For 7 sheets that contain tellurium, the mean nearest-neighbour distance and work function were calculated with LDA using CP2K 2026.2 and are given below.

```
crystal                  form  mean nearest-neighbour distance (Å)  work function (eV)
Ti2Te2C          single layer                                 2.34                 4.6
TiTeSe   parallel, Se over Ti                                 2.58                 5.1
VTe2     parallel, Te over Te                                 2.67                 5.3
TiTe2                3 layers                                 2.73                 5.1
ZrTe2                3 layers                                 2.86                 5.1
LaYTe6               2 layers                                 3.12                 5.2
LaTe3            single layer                                 3.16                 5.4
```

The mean nearest-neighbour distance ranges from 2.34 Å for Ti2Te2C to 3.16 Å for LaTe3. A general tendency is observed for the mean nearest-neighbour distance and the work function to rise together. An exception is formed by ZrTe2 and VTe2: ZrTe2 has the larger mean nearest-neighbour distance (2.86 Å against 2.67 Å), yet its work function is smaller (5.1 eV against 5.3 eV).